For 6 crystals of space group P2_1/c that contain oxygen, the lattice parameter b and minimum direct gap were calculated with LDA. The calculations were performed with SIESTA, and the results are collected in the table.

```
crystal	b (Å)	minimum direct gap (eV)
TaIrO4	4.8878	0.73
SnSiO4	4.5394	1.93
YNbO4	4.9289	2.09
TiO2	4.8365	2.19
ZrO2	5.1971	3.59
HfO2	5.1325	4.00
```

With 5.1971 Å, ZrO2 has the largest lattice parameter b of all crystals in the table, whereas the lattice parameter b of SnSiO4 is smallest, at 4.5394 Å. The lattice parameters b and minimum direct gaps in the table are broadly correlated: crystals with a larger lattice parameter b mostly show a larger minimum direct gap. Counter to this tendency, the minimum direct gap of TaIrO4 (0.73 eV) is smaller than that of SnSiO4 (1.93 eV), even though the lattice parameter b of TaIrO4 is larger (4.8878 Å vs 4.5394 Å). No steady trend in the lattice parameter b is found in the series TiO2 4.8365 Å, ZrO2 5.1971 Å, HfO2 5.1325 Å, although a single element is simply replaced by successively heavier members of its group.